Listed below are 13 point defects in crystals that contain boron with their distance to the site's neighbours, change in volume per atom and substitution energy. All values were calculated with MACE-MPA-0, using MACE.

| crystal | crystal structure | defect | mean distance to neighbours (Å) | change in volume (%) | substitution energy (eV) |
|---|---|---|---|---|---|
| ScB2 | P6/mmm | Mn-doped, cell of 24 atoms | 2.46 | -3.5 | 1.62 |
| ThWB4 | Cmmm | Fe-doped, cell of 24 atoms | 2.40 | -1.8 | 0.13 |
| B6As | R-3m | C-doped, cell of 28 atoms | 1.81 | -0.9 | 1.30 |
| TaB2 | P6/mmm | Ti-doped, cell of 24 atoms | 2.42 | -0.6 | -1.54 |
| Fe2MoB4 | Immm | W-doped, cell of 35 atoms | 2.37 | -0.1 | 0.39 |
| FeB4 | Pnnm | Mn-doped, cell of 40 atoms | 2.14 | 0.3 | -0.65 |
| AlB2N3 | I-4m2 | Ge-doped, cell of 30 atoms | 1.84 | 0.6 | 3.45 |
| Al2GaBP3N | Amm2 | O-doped, cell of 32 atoms | 2.07 | 0.7 | -2.67 |
| BaB6 | Pm-3m | Cs-doped, cell of 28 atoms | 3.15 | 1.2 | 3.64 |
| BN | wurtzite | C-doped, cell of 48 atoms | 1.56 | 1.7 | 2.92 |
| CrAlB3 | Cm | Ge-doped, cell of 30 atoms | 2.07 | 4.1 | 1.52 |
| AgBC4N4 | P-43m | Zn-doped, cell of 40 atoms | 2.00 | 4.3 | 2.17 |
| GaB2As3 | P3m1 | Si-doped, cell of 24 atoms | 2.33 | 4.4 | -0.16 |

Cs-doped BaB6 has the highest substitution energy in the table, at 3.64 eV, and O-doped Al2GaBP3N the lowest, at -2.67 eV. No clear pattern links the change in volume per atom to the substitution energy among these crystals.